Crystals of space group Imm2: minimum direct gap, effective electron mass and effective hole mass

For 7 crystals of space group Imm2 we list here the minimum direct gap, effective electron mass and effective hole mass, which were obtained from calculations with PBEsol, carried out in Quantum ESPRESSO. All structures had first been relaxed with PBE, and the present calculations were carried out on these relaxed structures. The column of mean atomic masses is derived from the formulae and does not depend on the calculations.

| crystal | minimum direct gap (eV) | electron mass (mₑ) | hole mass (mₑ) | mean atomic mass (u) |
|---|---|---|---|---|
| CaZn2TeS2 | 0.74 | 0.19 | 0.84 | 60.43 |
| Zn2CdTeS2 | 0.49 | 0.09 | 0.51 | 72.48 |
| AlGa2As3 | 0.60 | 0.04 | 0.10 | 65.20 |
| BaHfAl2O6 | 3.89 | 1.26 | 1.10 | 46.58 |
| BaZrAl2O6 | 3.26 | 1.50 | 1.17 | 37.85 |
| Zn2BeTeS2 | 1.26 | 0.19 | 0.45 | 55.25 |
| MgZn2TeS2 | 1.10 | 0.15 | 0.58 | 57.80 |

The minimum direct gap and the mean atomic mass tend to run in opposite directions: where the minimum direct gap is larger, the mean atomic mass is mostly lower. Compare BaHfAl2O6 and BaZrAl2O6. Although the minimum direct gap of BaHfAl2O6 is larger (3.89 eV against 3.26 eV), its mean atomic mass (46.58 u) is higher than the 37.85 u of BaZrAl2O6.